Below are 9 crystals that contain sulfur with their density, formation energy, mean nearest-neighbour distance and band gap, all calculated with PBE using GPAW 26.7.0.

<table>
<tr><th>crystal</th><th>structure</th><th>density (g/cm³)</th><th>formation energy (eV/atom)</th><th>mean nearest-neighbour distance (Å)</th><th>band gap (eV)</th></tr>
<tr><td>SiGeSn2S8</td><td>C2</td><td>3.058</td><td>−0.37</td><td>2.23</td><td>1.7</td></tr>
<tr><td>Ba2ZrHfSO5</td><td>Imma</td><td>6.512</td><td>−3.00</td><td>2.30</td><td>2.5</td></tr>
<tr><td>Ta3NbS10</td><td>P4mm</td><td>3.292</td><td>−0.54</td><td>2.33</td><td>0.0</td></tr>
<tr><td>Mg2SeS</td><td>F-43m</td><td>2.660</td><td>−1.34</td><td>2.51</td><td>2.7</td></tr>
<tr><td>ZrCdS3</td><td>R-3c</td><td>4.380</td><td>−1.07</td><td>2.51</td><td>1.1</td></tr>
<tr><td>Cd5HgSe3S3</td><td>Pm</td><td>5.442</td><td>−0.56</td><td>2.59</td><td>0.4</td></tr>
<tr><td>Ge6SeS5</td><td>C2/m</td><td>4.572</td><td>−0.22</td><td>2.71</td><td>0.0</td></tr>
<tr><td>Au3Bi2PS6</td><td>P-3m1</td><td>8.287</td><td>0.06</td><td>2.71</td><td>0.0</td></tr>
<tr><td>NaBiS2</td><td>Fdd2</td><td>5.027</td><td>−0.74</td><td>2.72</td><td>1.2</td></tr>
</table>

Where the formation energy is higher, the band gap tends to be smaller. Compare SiGeSn2S8 and ZrCdS3: SiGeSn2S8 has the higher formation energy (−0.37 eV/atom, −1.07 eV/atom), but the larger band gap (1.7 eV, 1.1 eV).

Such calculations leave open whether every crystal here can be made. Some exist only on paper.